Below are 9 point defects in crystals that contain oxygen with their maximum atomic spin moment and maximum gap near the Fermi level. All values were calculated with PBE using Quantum ESPRESSO 7.5. For the structures, we relied on a prior relaxation with r2SCAN.

| crystal | crystal structure | defect | max. spin moment of an atom (μB) | max. gap near the Fermi level (eV) |
|---|---|---|---|---|
| Mg2TiGeO6 | R3 | Ga-doped, cell of 40 atoms | 0.10 | 3.3 |
| Mg3ZnO4 | Pm-3m | Zn vacancy, cell of 31 atoms | 0.13 | 3.2 |
| LaYNb2O8 | C2 | 25% Zr | 0.19 | 3.6 |
| Si2N2O | Cmc2_1 | B-doped, cell of 30 atoms | 0.19 | 5.0 |
| Y3ScO6 | R3 | Ba-doped, cell of 30 atoms | 0.20 | 4.3 |
| NaLaZr2O6 | Imm2 | Na-on-La antisite, cell of 40 atoms | 0.31 | 3.8 |
| ZrO2 | P4_2/nmc | Ta-doped, cell of 24 atoms | 0.32 | 3.8 |
| MgZnO2 | P3m1 | 8.33% N | 0.48 | 1.3 |
| SiO2 | P4_2/mnm | N-doped, cell of 24 atoms | 0.56 | 4.4 |

The maximum atomic spin moment ranges from 0.10 μB for Ga-doped Mg2TiGeO6 up to 0.56 μB for N-doped SiO2. For this set, the maximum gap near the Fermi level and the maximum atomic spin moment look largely unrelated.